Point defects in crystals that contain oxygen compared by maximum atomic spin moment, defect formation energy and maximum gap near the Fermi level

The table below gathers 8 point defects in crystals that contain oxygen and gives their maximum atomic spin moment, defect formation energy and maximum gap near the Fermi level, all calculated with PBEsol in the unnamed plane-wave code.

```
crystal    crystal structure                                      defect  max. spin moment of an atom (μB)  defect formation energy (eV)  max. gap near the Fermi level (eV)
SnO2                P4_2/mnm            F interstitial, cell of 25 atoms                             0.335                           1.2                                 0.5
MgZnO2                P4/mmm            F interstitial, cell of 33 atoms                             0.554                           2.0                                 1.1
Sc2O3                   Ia-3           Sc interstitial, cell of 41 atoms                             0.143                           3.2                                 3.4
ScAl3O6                   R3  Al vacancy (site 1 of 3), cell of 39 atoms                             0.363                          12.0                                 4.7
SrSc2ZrO6             Pmc2_1                Sc vacancy, cell of 39 atoms                             0.576                          13.0                                 3.2
Sc2Si2O7                C2/m                Sc vacancy, cell of 32 atoms                             0.381                          14.4                                 4.4
ZrHfTi2O8                 Cm  Ti vacancy (site 1 of 2), cell of 35 atoms                             0.864                          16.3                                 2.0
SiO2                    Ima2                Si vacancy, cell of 35 atoms                             0.721                          16.4                                 3.8
```

- There is a general trend linking the two properties. Crystals whose maximum atomic spin moment is larger mostly have a defect formation energy that is higher too.
- Not every crystal follows suit. Although the F interstitial in MgZnO2 exceeds the Al vacancy in ScAl3O6 in maximum atomic spin moment, with 0.554 μB against 0.363 μB, its defect formation energy of 2.0 eV is lower than that of the Al vacancy in ScAl3O6, which is 12.0 eV.
- Taken as a group, the 4 crystals that contain scandium reach an average maximum atomic spin moment of 0.366 μB, whereas the rest average 0.619 μB.

These are neutral defects, and their energies are measured against the pure elements with which atoms are exchanged.